### Table of crystals of space group P3m1 with isotopically pure lattice thermal conductivity at 300 K, longitudinal speed of sound and density

The following table holds isotopically pure lattice thermal conductivity at 300 K, longitudinal speed of sound and density of 6 crystals of space group P3m1, as computed with PET-OMat-S in UPET. We take the mean atomic mass from the formula, not from the calculations.

```
crystal,mean atomic mass (u),"lattice thermal conductivity at 300 K, single isotopes (W/(m K))",longitudinal speed of sound (km/s),density (g/cm³)
Al4AsP3,34,44.00,7.2,2.7
B2PN,17,41.08,11.9,3.1
YAlN2,36,14.72,6.8,4.2
In6SbP5,80,8.67,4.3,4.8
ZnCd3Te4,114,3.35,3.2,5.5
BeCd5Te4Se2,103,2.45,3.3,5.4
```

We find no exception: ranked by longitudinal speed of sound, the crystals stand in the reverse order of their ranking by mean atomic mass.